### Films with (11-20) faces: surface energy and mean nearest-neighbour distance

For 19 films with (11-20) faces, we worked out the surface energy and mean nearest-neighbour distance. The method was PET-OMat-S, and the program was UPET. The table shows the values.

```
crystal           crystal structure   film  surface energy (J/m²)  mean nearest-neighbour distance (Å)
ZnTe(11-20)                wurtzite  6.4 Å                    0.2                                 2.62
CoNiPt(11-20)                  P3m1  3.9 Å                    2.2                                 2.43
Si2GeSnC2(11-20)               P3m1  5.3 Å                    0.9                                 1.97
ZnHgBiBr(11-20)                P3m1  7.0 Å                    0.1                                 2.70
CaSiGe(11-20)                   R3m  5.8 Å                    0.8                                 2.61
CoPt(11-20)                 WC type  6.7 Å                    2.2                                 2.61
MgGeN2(11-20)                  P3m1  4.9 Å                    1.2                                 1.86
Si2GeC(11-20)                  P3m1  6.8 Å                    0.4                                 2.00
AgPt(11-20)                 WC type  5.6 Å                    1.4                                 2.73
VGe2Sb(11-20)                   R3m  3.6 Å                    0.6                                 2.55
BeGeAs2(11-20)                  R3m  9.7 Å                    0.7                                 2.29
TaSiC2(11-20)                  P3m1  9.7 Å                    1.8                                 1.92
Sc2TaNbN4(11-20)              P-6m2  4.6 Å                    2.5                                 2.04
In4CdP4Se(11-20)                R3m  6.3 Å                    0.5                                 2.55
ZrMoN2(11-20)                 P-6m2  4.5 Å                    1.2                                 2.04
PtRu(11-20)                 WC type  8.2 Å                    2.3                                 2.60
NiAg(11-20)                 WC type  4.0 Å                    1.2                                 2.50
RuMo(11-20)                    R-3m  9.7 Å                    2.5                                 2.61
Ga3InC3(11-20)                P-6m2  5.2 Å                    1.3                                 2.00
```

For mean nearest-neighbour distance, ZnHgBiBr(11-20) and AgPt(11-20) are almost equal (2.70 Å and 2.73 Å). For surface energy, they are clearly apart (0.1 J/m² and 1.4 J/m²). Looking at the mean nearest-neighbour distance and the surface energy together, we find no clear relation between them.